Calculations with PET-OMat-S in UPET 0.3.1 gave the volume per atom, longitudinal speed of sound and elastic constant C33 of 16 crystals of space group I-4m2, which are collected in the table.

```
crystal	volume per atom (Å³)	longitudinal speed of sound (km/s)	C33 (GPa)
Mg2HgTe3	35.275	3.162	41.17
ZnCd2Te3	33.983	3.233	49.88
ZnCd2Te2Se	31.857	3.333	52.60
GaIn2Sb3	34.308	3.429	54.08
SrZnPdGe2	20.347	3.964	105.93
Be2Cd3TeS4	22.509	4.296	91.56
MgZn2Se3	24.710	4.327	72.22
Ge4C	18.513	5.369	133.54
Si4Ge5Sn	23.369	5.405	107.80
ErSbO4	15.038	5.650	220.13
FeCo2Ni	11.042	5.705	234.07
HfNiRuSi2	14.510	5.714	322.41
HfCoNiSi2	13.438	5.743	275.73
HfGeO4	12.608	6.020	236.78
AlGa2In2N5	13.109	6.614	215.85
Hf2TiSiO8	11.658	6.821	421.36
```

The highest elastic constant C33 in the table is that of Hf2TiSiO8, at 421.36 GPa, and the lowest is that of Mg2HgTe3, at 41.17 GPa. As a tendency, the crystals whose longitudinal speed of sound is higher also show a higher elastic constant C33. AlGa2In2N5 and HfNiRuSi2 do not follow the tendency. The longitudinal speed of sound is 6.614 km/s for AlGa2In2N5 and 5.714 km/s for HfNiRuSi2, so higher for AlGa2In2N5, while the elastic constant C33 of AlGa2In2N5 (215.85 GPa) is lower than that of HfNiRuSi2 (322.41 GPa).